**The formation energy and mean nearest-neighbour distance of crystals that contain lanthanum from calculation**

The table lists the calculated formation energy and mean nearest-neighbour distance of 10 crystals that contain lanthanum, obtained with PBEsol in Quantum ESPRESSO.

\begin{tabular}{lrr}
\hline
crystal & formation energy (eV/atom) & mean nearest-neighbour distance (Å) \\
\hline
KLaC2O6 (Cm) & -2.210 & 1.5399 \\
La3YAl4O12 (Im-3m) & -3.383 & 2.0303 \\
LaScO3 (I4/mcm) & -3.582 & 2.1368 \\
LaTaO4 (P-4m2) & -2.996 & 2.1508 \\
KLaNb2O6 (P4/mmm) & -2.850 & 2.1597 \\
LaMn2Si2 (I4/mmm) & -0.566 & 2.5065 \\
LaYCF (P3m1) & -1.546 & 2.5187 \\
LaNbSe4 (C2/c) & -1.158 & 2.5910 \\
La6ZnSnC2 (P4/mmm) & -0.262 & 2.7732 \\
Cs2NaLaBr4Cl2 (I4/mmm) & -2.061 & 3.0239 \\
\hline
\end{tabular}

A higher formation energy mostly goes with a larger mean nearest-neighbour distance. Against this tendency, LaMn2Si2 has a higher formation energy than Cs2NaLaBr4Cl2 (-0.566 eV/atom and -2.061 eV/atom) and still a smaller mean nearest-neighbour distance (2.5065 Å and 3.0239 Å). The 5 crystals that contain oxygen have a mean formation energy of -3.004 eV/atom, the others one of -1.119 eV/atom. Among these crystals, La6ZnSnC2 has the highest formation energy, at -0.262 eV/atom, and LaScO3 the lowest formation energy, at -3.582 eV/atom.